Listed here are 10 crystals of space group Pm with their Poisson's ratio and bulk modulus, calculated at the r2SCAN level using the unnamed code. The column of mean atomic masses is derived from the formulas alone.

```
crystal,mean atomic mass (u),Poisson's ratio,bulk modulus (GPa)
InCuSeS,72.35,0.334,67
Si7Ge,33.65,0.213,94
AlGaIn2O6,42.23,0.310,202
Si7Pb,50.47,0.235,82
Si7Sn,39.41,0.221,86
Al2In2As3P,67.42,0.270,69
GaIn3As2P2,78.25,0.276,65
Al3GaP4,34.32,0.259,90
Pd3PtSi4,78.34,0.309,169
Cr2Pd3Pt5,139.87,0.361,208
```

At 0.361, the Poisson's ratio of Cr2Pd3Pt5 is the highest in the set. The lowest Poisson's ratio belongs to Si7Ge, with 0.213. As a tendency, the mean atomic mass and the Poisson's ratio rise together: the crystals whose mean atomic mass is higher are mostly those whose Poisson's ratio is higher. Al2In2As3P does not fit this tendency: its mean atomic mass is higher than that of AlGaIn2O6 (67.42 u against 42.23 u), yet its Poisson's ratio is lower (0.270 against 0.310). Another case I found runs against the trend as well. For Pd3PtSi4 the mean atomic mass is 78.34 u and for InCuSeS it is 72.35 u, so Pd3PtSi4 has the higher mean atomic mass. Even so, the Poisson's ratio of Pd3PtSi4, 0.309, is lower than that of InCuSeS, 0.334. Of the crystals in the table, 4 contain silicon. Their mean Poisson's ratio is 0.244, compared with 0.302 for the remaining ones.